# Calculated change in volume per atom and distance to the site's neighbours of point defects in crystals that contain cadmium

For 11 point defects in crystals that contain cadmium, the table gives the change in volume per atom and distance to the site's neighbours. These are calculated values, obtained with SevenNet-0 in SevenNet.

```
crystal     crystal structure                      defect  change in volume (%)  mean distance to neighbours (Å)
Cd3Ni3S4                   Pm                     12.5% P                -0.088                            2.126
BaCd11               I4_1/amd  In-doped, cell of 24 atoms                 0.889                            3.313
ZnCdHg2Te4               Pmm2  Ga-doped, cell of 32 atoms                -0.781                            2.723
CdS2                     Pa-3                    6.25% Cl                 1.516                            2.686
CdAl2O4                spinel  In-doped, cell of 28 atoms                 0.131                            2.103
Mg4CdTe4Se               R-3m  Sb-doped, cell of 30 atoms                -0.025                            2.956
V2Cd2O7                  C2/m   N-doped, cell of 33 atoms                -0.072                            1.776
MgCdSeS                  P3m1  Ag-doped, cell of 36 atoms                -0.058                            2.615
MgZn3CdO5                 R3m                       20% P                 9.469                            2.387
Cd3Hg3SeS5               P3m1                    6.67% Bi                 2.086                            2.811
Cd2SnO4                  Imma   P-doped, cell of 28 atoms                 3.378                            2.454
```

The change in volume per atom does not appear to depend in any clear way on the distance to the site's neighbours for these crystals. The largest distance to the site's neighbours in the table belongs to In-doped BaCd11, at 3.313 Å. At the other end, N-doped V2Cd2O7 has the smallest distance to the site's neighbours, at 1.776 Å.